# Calculated net spin moments per atom for crystals that contain oxygen

We calculated the net spin moments per atom of 18 crystals that contain oxygen with PBE, using SIESTA. The results are summarized in the table. These calculations start from structures that had already been relaxed with PBEsol. Mean atomic masses are derived from the formulas and are not outputs of the calculations.

| crystal | mean atomic mass (u) | net moment per atom (μB) |
|---|---|---|
| Fe3O4 (Fd-3m) | 33.08 | 0.571 |
| MnO2 (rutile) | 28.98 | 0.000 |
| Mg3MnZn2O6 (P3m1) | 29.55 | 0.413 |
| NiCuO4 (Imma) | 31.04 | 0.021 |
| NiSnBi2O6 (R3) | 69.14 | 0.200 |
| La2AlFeO6 (R-3) | 45.66 | 0.500 |
| Sr2MnO4 (I4/mmm) | 42.02 | 0.000 |
| ZrTiV2O8 (Cm) | 30.75 | 0.167 |
| VCuAsO6 (Cc) | 31.71 | 0.111 |
| LaFeO3 (R-3c) | 48.55 | 0.622 |
| CaMn4O8 (R-3m) | 29.83 | 0.769 |
| NbV2WO8 (Imm2) | 42.22 | 0.372 |
| CuSO4 (Pmn2_1) | 26.60 | 0.091 |
| TaVO4 (P-42_1m) | 49.31 | 0.333 |
| LiMn3Zn2O8 (R3m) | 30.75 | 0.572 |
| NbVO4 (I4_1md) | 34.64 | 0.333 |
| Sr2NbRuO6 (P4/mbm) | 46.52 | 0.114 |
| Hf2TiVO8 (Cmm2) | 48.65 | 0.083 |

Of the crystals listed, 3 contain iron. Their mean net spin moment per atom is 0.564 μB, compared with 0.239 μB for the others. Across these entries, the net spin moment per atom and the mean atomic mass vary without an evident pattern between them.

Whether every crystal here can be made is beyond what these calculations show. Some of them exist only on paper.